## Computed values of band gap, electron affinity and ionisation energy for single layers that contain oxygen

For 9 single layers that contain oxygen, the band gap, electron affinity and ionisation energy were obtained from HSE06 calculations carried out with VASP, and the results are collected in the following table. All calculations start from geometries that had been relaxed with PBEsol.

| crystal | band gap (eV) | electron affinity (eV) | ionisation energy (eV) |
|---|---|---|---|
| Tl2O | 1.40 | 3.8 | 5.213 |
| MgH2O2 | 4.67 | 1.1 | 5.756 |
| NbI2O | 1.90 | 4.0 | 5.914 |
| GeSnO2 | 3.42 | 2.6 | 6.078 |
| CaH2O2 | 5.06 | 1.0 | 6.090 |
| MgTiO3 | 5.10 | 1.1 | 6.236 |
| Sb2BrClO2 | 2.72 | 4.6 | 7.315 |
| BiBrO | 3.40 | 4.5 | 7.893 |
| AlClO | 7.48 | 1.4 | 8.894 |

A larger electron affinity is usually accompanied by a smaller band gap in this table. Not every crystal fits. Sb2BrClO2 has a larger electron affinity than Tl2O (4.6 eV against 3.8 eV), but a larger band gap (2.72 eV against 1.40 eV). A further counterexample is provided by AlClO and CaH2O2. Although the electron affinity of AlClO is larger (1.4 eV against 1.0 eV), its band gap is larger, at 7.48 eV as opposed to 5.06 eV for CaH2O2. At the upper end of the range of band gaps stands AlClO with 7.48 eV, and at the lower end Tl2O with 1.40 eV.